# Point defects in crystals that contain oxygen: maximum atomic spin moment, change in volume per atom, gap between filled and empty levels and distance to the site's neighbours

For each of 7 point defects in crystals that contain oxygen the table gives maximum atomic spin moment, change in volume per atom, gap between filled and empty levels and distance to the site's neighbours from PBEsol calculations run in VASP.

```
crystal     crystal structure                      defect  max. spin moment of an atom (μB)  change in volume (%)  gap between filled and empty levels (eV)  mean distance to neighbours (Å)
MgZn4Cd3O8                 Cm                      25% Cu                              0.56                 -0.99                                     0.000                             1.99
SiGeO4                 Pmn2_1                     12.5% N                              0.56                  1.63                                     0.258                             1.86
SnSe2O6                P2_1/c                     4.17% N                              0.56                  0.09                                     0.880                             1.80
MgZn2CdO4                P3m1  Cu-doped, cell of 32 atoms                              0.55                 -0.22                                     0.000                             1.99
In2O3                    R-3c                     8.33% N                              0.50                  0.86                                     0.188                             2.22
SiO2                       C2  Ag-doped, cell of 24 atoms                              0.16                 -3.49                                     0.094                             1.95
ZrO2                   Pca2_1  In-doped, cell of 24 atoms                              0.12                  1.23                                     0.000                             2.23
```

On the whole, the gap between filled and empty levels is smaller for crystals whose distance to the site's neighbours is larger. An exception: In2O3 with 8.33% N has a larger distance to the site's neighbours than MgZn4Cd3O8 with 25% Cu (2.22 Å against 1.99 Å), yet its gap between filled and empty levels is larger (0.188 eV against 0.000 eV).